In the table that follows, 7 point defects in crystals that contain lead are listed together with their change in volume per atom, distance to the site's neighbours and density of states near the Fermi level. These values were not measured but calculated, with PBE in Quantum ESPRESSO.

```
crystal	crystal structure	defect	change in volume (%)	mean distance to neighbours (Å)	DOS within 0.4 eV of the Fermi level (states/eV per atom)
Sr2GaIn2Pb	P3m1	Al-doped, cell of 24 atoms	-2.3	2.9162	0.46
Ba5Al5Pb	P-6m2	La-doped, cell of 33 atoms	-1.9	3.3959	0.46
SiSn2Pb	Pmm2	6.25% In	-0.2	2.8684	0.21
Ge2SnPb	P-4m2	12.5% P	-0.2	2.7410	0.20
La6SnPb	P4/mmm	4.17% Ca	-0.1	3.5913	1.22
GePb	zinc blende	12.5% Bi	0.9	2.8501	0.24
PdPb2	I4/mcm	Zn-doped, cell of 24 atoms	1.3	3.0311	0.46
```

Among the crystals of the table, La6SnPb with 4.17% Ca had the largest distance to the site's neighbours, at 3.5913 Å, and Ge2SnPb with 12.5% P the smallest, at 2.7410 Å. In most cases, a crystal with a larger distance to the site's neighbours than another also had a higher density of states near the Fermi level. This did not hold for SiSn2Pb with 6.25% In and GePb with 12.5% Bi. The distance to the site's neighbours of SiSn2Pb with 6.25% In was larger (2.8684 Å against 2.8501 Å), while its density of states near the Fermi level was lower (0.21 states/eV per atom against 0.24 states/eV per atom).